Below are calculated values of the Debye temperature, mean nearest-neighbour distance and elastic constant C13 for 9 crystals that contain tin. The method throughout was PBE, run in the unnamed plane-wave code.

| crystal | structure | elastic Debye temperature (K) | mean nearest-neighbour distance (Å) | C13 (GPa) |
|---|---|---|---|---|
| MgGeSn2O6 | R3 | 403.3 | 2.09 | 73.52 |
| Ge3Sn3P8 | R-3m | 189.3 | 2.48 | 53.79 |
| BeSnP2 | I-42d | 435.2 | 2.28 | 47.74 |
| Sn3Te2S | P-3m1 | 226.0 | 3.08 | 32.30 |
| TiSnPb2O6 | P4mm | 287.3 | 2.06 | 75.64 |
| BaSnSeO2 | P4/mmm | 335.3 | 2.45 | 21.41 |
| NiSnPF | P4/mmm | 286.8 | 2.24 | 38.50 |
| SrSn2PbO6 | P4/mmm | 459.8 | 2.22 | 82.26 |
| Zr2GeSnO8 | I-42m | 468.5 | 1.96 | 107.03 |

Where the mean nearest-neighbour distance is larger, the elastic constant C13 is mostly lower, though not in every case. Compare Ge3Sn3P8 and NiSnPF. Although Ge3Sn3P8 has the larger mean nearest-neighbour distance (2.48 Å, with 2.24 Å for NiSnPF), its elastic constant C13 is higher, at 53.79 GPa against 38.50 GPa.

Mean nearest-neighbour distance runs from 1.96 Å for Zr2GeSnO8 up to 3.08 Å for Sn3Te2S. Nearly matching mean nearest-neighbour distance values, 2.24 Å for NiSnPF and 2.22 Å for SrSn2PbO6, sit alongside a clear difference in elastic constant C13, 38.50 GPa against 82.26 GPa.